Calculated band gaps, crystals of space group Pmmm that contain oxygen

I computed band gaps for 7 crystals of space group Pmmm that contain oxygen with HSE06, using VASP. The results are in the table. All structures had been relaxed with PBE first. The mean atomic mass follows from the formula alone.

```
crystal     mean atomic mass (u)  band gap (eV)
HfGe3O8                    43.70            2.8
BaSrHfSnO6                 61.81            4.8
BaSrHfTiO6                 54.73            3.8
HfTiO4                     48.39            3.3
TiGe3O8                    32.81            2.8
ZrGe3O8                    36.43            2.6
TiSi2SnO8                  29.23            3.0
```

Of all entries, BaSrHfSnO6 has the largest band gap (4.8 eV) and ZrGe3O8 the smallest (2.6 eV). Where the mean atomic mass is higher, the band gap is mostly larger as well. One exception: ZrGe3O8 has a higher mean atomic mass than TiSi2SnO8, 36.43 u against 29.23 u, but its band gap is smaller, 2.6 eV against 3.0 eV. Mean band gap: 2.7 eV for the 3 crystals that contain germanium, 3.7 eV for the rest. These results say nothing about whether each crystal can actually be made, and some have never left paper.